For 16 crystals of the Cu3Au type, the lattice parameter a and longitudinal speed of sound were obtained from SevenNet-l3i5 calculations carried out in SevenNet, and the results are compiled below.

| crystal | a (Å) | longitudinal speed of sound (km/s) |
|---|---|---|
| FeNi3 | 3.538 | 5.977 |
| TaCo3 | 3.641 | 5.278 |
| Mn3Pt | 3.672 | 5.556 |
| MnCu3 | 3.690 | 4.753 |
| Cu3Pd | 3.716 | 4.786 |
| Cu3Pt | 3.724 | 4.482 |
| ZrNi3 | 3.747 | 5.709 |
| ZrCo3 | 3.754 | 5.302 |
| NiIr3 | 3.792 | 4.933 |
| VIr3 | 3.840 | 5.334 |
| NbIr3 | 3.932 | 4.984 |
| ZrIr3 | 3.986 | 4.846 |
| AgPt3 | 4.008 | 3.836 |
| Ag3Pt | 4.103 | 3.769 |
| Pt3Pb | 4.135 | 3.449 |
| Sc3Tl | 4.525 | 3.983 |

As a general tendency, crystals whose longitudinal speed of sound is higher have a smaller lattice parameter a. This tendency is not followed by VIr3 and MnCu3. Although the longitudinal speed of sound of VIr3 is higher (5.334 km/s against 4.753 km/s), its lattice parameter a of 3.840 Å is larger than the 3.690 Å of MnCu3. A similar exception is presented by NbIr3 and Cu3Pt. For NbIr3, a higher longitudinal speed of sound was calculated (4.984 km/s, compared with 4.482 km/s for Cu3Pt), but the lattice parameter a obtained for NbIr3 (3.932 Å) is larger than that of Cu3Pt, which amounts to 3.724 Å. The highest longitudinal speed of sound is found for FeNi3 (5.977 km/s), the lowest for Pt3Pb (3.449 km/s). When the crystals are divided according to whether they contain nickel, mean longitudinal speeds of sound of 5.540 km/s (for the 3 that do) and 4.643 km/s (for the others) are obtained.